Calculated outward shift of the neighbours and maximum shift of a host atom of point defects in crystals that contain magnesium

Calculated outward shift of the neighbours and maximum shift of a host atom are tabulated for 9 point defects in crystals that contain magnesium. Calculations were done with SevenNet-0 in SevenNet.

<table>
<tr><th>crystal</th><th>crystal structure</th><th>defect</th><th>mean outward shift of neighbours (Å)</th><th>max. shift of a host atom (Å)</th></tr>
<tr><td>MgHgF4</td><td>Cmmm</td><td>Hg-on-Mg antisite, −0.8% biaxial strain in the (100) plane, cell of 24 atoms</td><td>0.245</td><td>0.41</td></tr>
<tr><td>Mg2Zn3O5</td><td>R3m</td><td>O vacancy (site 4 of 5), cell of 29 atoms</td><td>−0.126</td><td>0.17</td></tr>
<tr><td>Mg2Ge</td><td>antifluorite</td><td>Mg vacancy, cell of 23 atoms</td><td>0.055</td><td>0.15</td></tr>
<tr><td>MgZnGa4O8</td><td>F-43m</td><td>Zn-on-Ga antisite, cell of 28 atoms</td><td>0.080</td><td>0.11</td></tr>
<tr><td>Mg3Zn5O8</td><td>P3m1</td><td>Mg vacancy (site 2 of 3), cell of 47 atoms</td><td>0.330</td><td>0.58</td></tr>
<tr><td>MgF2</td><td>P4_2/mnm</td><td>F vacancy, cell of 23 atoms</td><td>0.187</td><td>0.25</td></tr>
<tr><td>Mg2Al3GaO8</td><td>R-3m</td><td>Ga-on-Mg antisite, cell of 28 atoms</td><td>0.005</td><td>0.03</td></tr>
<tr><td>MgZnO2</td><td>Cmmm</td><td>Mg vacancy, cell of 31 atoms</td><td>0.306</td><td>0.44</td></tr>
<tr><td>MgZn2O3</td><td>I-4m2</td><td>O vacancy (next to 2 Mg and 2 Zn), cell of 29 atoms</td><td>−0.126</td><td>0.29</td></tr>
</table>

- The maximum shift of a host atom ranges from 0.03 Å for the Ga-on-Mg antisite in Mg2Al3GaO8 to 0.58 Å for the Mg vacancy in Mg3Zn5O8.
- Where the outward shift of the neighbours is larger, the maximum shift of a host atom is usually larger as well.
- The trend is not followed by the Zn-on-Ga antisite in MgZnGa4O8 and the O vacancy in MgZn2O3. The outward shift of the neighbours of the Zn-on-Ga antisite in MgZnGa4O8 is larger (0.080 Å, against −0.126 Å for the O vacancy in MgZn2O3), while the maximum shift of a host atom of the Zn-on-Ga antisite in MgZnGa4O8, at 0.11 Å, is smaller than the 0.29 Å of the O vacancy in MgZn2O3.